# Computed minimum optical phonon frequency, volume per atom and maximum zone-centre phonon frequency without LO shift of crystals that contain zinc

The table lists the minimum optical phonon frequency, volume per atom and maximum zone-centre phonon frequency without LO shift of 9 crystals that contain zinc, calculated with PBE in SIESTA.

```
crystal            min. optical phonon at Γ (cm⁻¹)  volume per atom (Å³)  max. phonon at Γ, no LO shift (cm⁻¹)
ZnSiN2 (R3m)                                162.44                10.831                                   985
Zn3CdO4 (P3m1)                               36.38                13.498                                   567
ZnCdO2 (P3m1)                                78.40                14.553                                   528
Li3Zn (Fm-3m)                               172.03                15.915                                   400
ZnHg2SeS2 (P3m1)                             20.43                26.065                                   287
ZnHgTeS (Pmm2)                               24.65                27.313                                   247
Ti6ZnSn (P-6m2)                             113.95                17.256                                   276
ZnIn2O4 (spinel)                             77.21                13.428                                   558
LaZn3Si2 (P6/mmm)                            38.48                18.439                                   314
```

The largest volume per atom in the set belongs to ZnHgTeS, at 27.313 Å³, while ZnSiN2 has the smallest volume per atom, at 10.831 Å³. Where the volume per atom is larger, the maximum zone-centre phonon frequency without LO shift is usually lower. Zn3CdO4 departs from this trend. Its volume per atom is larger than that of ZnIn2O4 (13.498 Å³ against 13.428 Å³), yet its maximum zone-centre phonon frequency without LO shift is higher (567 cm⁻¹ against 558 cm⁻¹). The 3 crystals that contain oxygen have a mean volume per atom of 13.826 Å³, compared with 19.303 Å³ for the others.